Calculated band gap, electron affinity and ionisation energy of films that contain tellurium

The 14 films that contain tellurium considered here were each calculated with PBEsol, using GPAW, and their band gap, electron affinity and ionisation energy are collected in the table. All structures were first relaxed using PBE, and the present calculations were performed on these relaxed structures.

| crystal | crystal structure | film | band gap (eV) | electron affinity (eV) | ionisation energy (eV) |
|---|---|---|---|---|---|
| Mg3TeSeS(11-20) | P3m1 | 4.3 Å | 3.13 | 3.147 | 6.3 |
| ZnCdTe2(11-20) | R3m | 4.5 Å | 2.28 | 3.165 | 5.4 |
| CdTe(11-20) | wurtzite | 4.7 Å | 2.20 | 3.438 | 5.6 |
| HgZnTe2(11-20) | P3m1 | 4.5 Å | 2.02 | 3.503 | 5.5 |
| Cd2TeS(11-20) | R3m | 4.4 Å | 2.01 | 3.735 | 5.7 |
| Zn4TeSe2S(11-20) | P3m1 | 8.2 Å | 1.88 | 3.751 | 5.6 |
| Cd4Te3Se(010) | Cm | 6.9 Å | 1.70 | 3.869 | 5.6 |
| Be2Cd2TeS3(11-20) | P3m1 | 7.8 Å | 1.68 | 3.747 | 5.4 |
| Cd3TeSeS(010) | Imm2 | 4.4 Å | 1.60 | 3.863 | 5.5 |
| GaAuTe2(11-20) | R3m | 4.5 Å | 1.52 | 3.915 | 5.4 |
| ZnCdHgTe3(010) | – | 9 Å, Te at the surface | 1.09 | 4.041 | 5.1 |
| Ge2Sb2Te5(010) | Cm | 6.1 Å | 0.74 | 3.767 | 4.5 |
| GeTe(11-20) | R3m | 16.9 Å | 0.70 | 4.018 | 4.7 |
| InCuTe2(110) | I-42d | 6.7 Å | 0.50 | 4.394 | 4.9 |

On the whole, a larger band gap is accompanied by a smaller electron affinity. Cd4Te3Se(010) and Ge2Sb2Te5(010) go against this tendency. Cd4Te3Se(010) has the larger band gap of the two (1.70 eV against 0.74 eV). Yet its electron affinity is larger: 3.869 eV against 3.767 eV. Of all entries, InCuTe2(110) has the largest electron affinity and Mg3TeSeS(11-20) the smallest electron affinity, at 4.394 eV and 3.147 eV respectively.